Calculated mean nearest-neighbour distance, lattice parameter b and lattice parameter c, crystals of space group Pmmn that contain nitrogen

Calculations with MACE-MPA-0+D3(BJ) in MACE gave the mean nearest-neighbour distance, lattice parameter b and lattice parameter c of 6 crystals of space group Pmmn that contain nitrogen, which are listed in the table.

```
crystal	mean nearest-neighbour distance (Å)	b (Å)	c (Å)
ScAlN2	2.0761	4.358	5.98
ScInN2	2.2473	4.591	6.37
TiBrN	2.1979	3.918	8.28
ZrNCl	2.3036	4.134	8.31
ZrBrN	2.3574	4.145	8.51
ZrIN	2.4197	4.084	9.37
```

Where the lattice parameter c was larger, the mean nearest-neighbour distance was mostly larger too. Not every pair followed it. TiBrN had a larger lattice parameter c than ScInN2 (8.28 Å against 6.37 Å), but a mean nearest-neighbour distance of 2.1979 Å, which was smaller than the 2.2473 Å of ScInN2. Averaged over the 3 crystals that contain zirconium, the lattice parameter c was 8.73 Å. For the remaining crystals the mean was 6.88 Å.